We run PBE calculations in ABINIT 10.8.3 on 14 crystals that contain zinc and collect their band gaps in the table below. We don't relax the structures in these runs. That step uses r2SCAN, a different method, and happens first. One column is not a calculated result: the mean atomic mass, which we read off the formula.

```
crystal            mean atomic mass (u)  band gap (eV)
ZnAl3GaCdO8 (R3m)                    33            3.0
ZnS (wurtzite)                       49            2.2
Mg3Zn3Al4N8 (C2)                     27            2.0
ZnInSiN3 (Cc)                        42            1.6
ZnGaIn3CdO8 (R3m)                    51            1.3
MgZn3O4 (R3m)                        36            1.2
Mg3Zn3Ga4N8 (C2)                     37            1.1
K4ZnSb2 (C222_1)                     66            1.0
Zn2PI (P3m1)                         72            0.8
Cs4ZnAsP (R3m)                      100            0.8
Zn2TeSe (R3m)                        84            0.6
Zn6P3I2Br (P31m)                     68            0.6
K4ZnBi2 (C222_1)                     91            0.5
ZnAl (Fd-3m)                         46            0.0
```

If we compare any two crystals, the one with the higher mean atomic mass most often has the smaller band gap. Not every pair follows it. Zn2PI has a mean atomic mass of 72 u and ZnAl one of 46 u, but the band gap of Zn2PI is 0.8 eV, which is larger than the 0.0 eV of ZnAl. ZnS and MgZn3O4 break the pattern too: ZnS has the higher mean atomic mass (49 u against 36 u), yet its band gap is larger, 2.2 eV against 1.2 eV.